Density, mean nearest-neighbour distance, minimum optical phonon frequency and maximum zone-centre phonon frequency without LO shift: calculated values for crystals that contain lutetium

The table lists the density, mean nearest-neighbour distance, minimum optical phonon frequency and maximum zone-centre phonon frequency without LO shift of 11 crystals that contain lutetium, calculated with SevenNet-l3i5+D3(BJ) in SevenNet.

```
crystal             density (g/cm³)  mean nearest-neighbour distance (Å)  min. optical phonon at Γ (cm⁻¹)  max. phonon at Γ, no LO shift (cm⁻¹)
LuAlGa2S6 (R3)                 4.66                                2.408                             68.5                                   376
LuNbS6 (Pm)                    4.85                                2.319                             56.9                                   515
LaLuO3 (P3m1)                  8.35                                2.276                             93.3                                   517
LuScI2O2 (P4mm)                6.55                                2.512                             18.3                                   527
LuScF6 (P-3m1)                 5.36                                2.145                             55.7                                   598
LuYO3 (R-3c)                   7.50                                2.175                           -185.5                                   659
NdLu2YO6 (R32)                 8.03                                2.187                           -166.6                                   663
LuAl3O6 (R-3)                  6.02                                1.907                            109.5                                   782
LuYTa2O8 (C2)                  8.64                                1.969                            101.6                                   804
La2LuAlO6 (P4/mmm)             7.44                                2.097                           -220.8                                   809
LuY2ScO6 (I-42m)               5.82                                2.197                           -351.8                                   859
```

The mean nearest-neighbour distance ranges from 1.907 Å for LuAl3O6 to 2.512 Å for LuScI2O2. Crystals with a larger mean nearest-neighbour distance tend to have a lower maximum zone-centre phonon frequency without LO shift. Compare LuY2ScO6 (mean nearest-neighbour distance 2.197 Å, maximum zone-centre phonon frequency without LO shift 859 cm⁻¹) with LuScF6 (mean nearest-neighbour distance 2.145 Å, maximum zone-centre phonon frequency without LO shift 598 cm⁻¹). The mean nearest-neighbour distance is larger for LuY2ScO6, but the maximum zone-centre phonon frequency without LO shift is higher, contrary to the tendency. In the same way, the maximum zone-centre phonon frequency without LO shift of LuScI2O2 (527 cm⁻¹) is higher than that of LuNbS6 (515 cm⁻¹), even though LuScI2O2 has the larger mean nearest-neighbour distance of the two (2.512 Å and 2.319 Å respectively). Compare LuYO3 and LuY2ScO6. Their mean nearest-neighbour distances, 2.175 Å and 2.197 Å, are close, while their maximum zone-centre phonon frequencies without LO shift, 659 cm⁻¹ and 859 cm⁻¹, differ markedly. In the table, a negative frequency denotes an imaginary frequency. An imaginary frequency shows that the structure is not stable in this form.